For 12 crystals that contain magnesium, the mean nearest-neighbour distance and minimum direct gap were calculated with PBEsol, using VASP 6.6.1, and are given below. The column of mean atomic mass was derived from the formulas alone.

\begin{tabular}{lrrr}
\hline
crystal & mean nearest-neighbour distance (Å) & minimum direct gap (eV) & mean atomic mass (u) \\
\hline
MgScGaC2 (P-4m2) & 2.246 & 0.146 & 32.6 \\
MgHgTe2 (R3m) & 2.798 & 0.244 & 120.0 \\
MgCd4Te2Se3 (R3m) & 2.666 & 0.309 & 96.6 \\
Mg4Hg2SeS5 (P3m1) & 2.482 & 0.385 & 61.5 \\
Mg2TeS (R-3m) & 2.731 & 0.959 & 52.1 \\
MgZn3O4 (Pmm2) & 1.970 & 1.136 & 35.6 \\
MgZn2Te2Se (Imm2) & 2.574 & 1.164 & 81.5 \\
Mg4Te2SeS (Cm) & 2.567 & 1.509 & 57.9 \\
Mg2TeS (P-4m2) & 2.557 & 1.665 & 52.1 \\
MgS3 (P-42\_1m) & 2.184 & 1.773 & 30.1 \\
Mg2CrSeO8 (Amm2) & 1.715 & 2.575 & 25.6 \\
NaMgVO4 (Cmcm) & 1.825 & 3.636 & 23.2 \\
\hline
\end{tabular}

The largest mean nearest-neighbour distance in the table, 2.798 Å, was found for MgHgTe2. The smallest, 1.715 Å, was found for Mg2CrSeO8. In most cases, a larger mean nearest-neighbour distance went with a higher mean atomic mass. The tendency did not hold for Mg2TeS (R-3m) and Mg4Hg2SeS5. Mg2TeS (R-3m) had a mean nearest-neighbour distance of 2.731 Å and a mean atomic mass of 52.1 u, while Mg4Hg2SeS5 had 2.482 Å and 61.5 u, so the larger mean nearest-neighbour distance came with the lower mean atomic mass.